Calculated values of minimum direct gaps are given for 10 crystals of four elements. The calculations used PBEsol in CP2K 2026.2. Each structure had first been relaxed with PBE. Mean atomic masses are given for reference and follow from the formulae.

```
crystal             minimum direct gap (eV)  mean atomic mass (u)
Y2Sc2GaN5 (I4/mmm)                     0.20                  40.7
WSiGeO6 (P2)                           0.77                  42.3
Hf2SeSF4 (P4/mmm)                      1.10                  68.0
TaAlPb2O6 (P4/mmm)                     1.35                  71.8
SrSc2TiO6 (R32)                        2.35                  32.1
Ba2HfTiO6 (Pmm2)                       2.76                  59.7
CaZr2PbO6 (P4/mmm)                     2.90                  52.6
MgTi2CdO6 (R3)                         3.27                  32.8
LaLuNb2O8 (C2)                         3.67                  52.3
BaSrHf2O6 (Pmm2)                       3.92                  67.8
```

No clear link between the minimum direct gap and the mean atomic mass appears in these data. The largest minimum direct gap belongs to BaSrHf2O6 and the smallest minimum direct gap to Y2Sc2GaN5.